# Crystals of space group Amm2 and their calculated mean nearest-neighbour distance and density

The following table reports calculated mean nearest-neighbour distance and density for 10 crystals of space group Amm2. The calculations were made with r2SCAN, and VASP was used throughout. The mean atomic mass given in the table is determined by the composition alone and does not derive from the calculations.

| crystal | mean nearest-neighbour distance (Å) | mean atomic mass (u) | density (g/cm³) |
|---|---|---|---|
| ScB3N4 | 1.59 | 16.7 | 3.4 |
| AlGa2InP4 | 2.38 | 50.6 | 3.9 |
| YSc4InN6 | 2.16 | 39.0 | 4.5 |
| V3B2C | 1.87 | 31.1 | 5.3 |
| Ga3InSb2As2 | 2.56 | 89.7 | 5.5 |
| HfTiSi4 | 2.52 | 56.4 | 6.2 |
| La2Al4Ag3Pd3 | 2.72 | 85.7 | 7.4 |
| V2Ru3MoSi3 | 2.44 | 65.0 | 7.9 |
| HfWSi4 | 2.58 | 79.1 | 8.8 |
| TaW2C3 | 2.21 | 97.4 | 15.0 |

As a rule, the mean nearest-neighbour distance and the mean atomic mass rise together in this table, although individual crystals may depart from this. The tendency does not hold for HfTiSi4 and TaW2C3. With a mean nearest-neighbour distance of 2.52 Å, HfTiSi4 lies above TaW2C3 at 2.21 Å, yet the mean atomic mass of HfTiSi4 is lower, with 56.4 u against 97.4 u. Although the mean nearest-neighbour distance of Ga3InSb2As2 (2.56 Å) is close to that of HfTiSi4 (2.52 Å), their mean atomic masses differ markedly: 89.7 u against 56.4 u.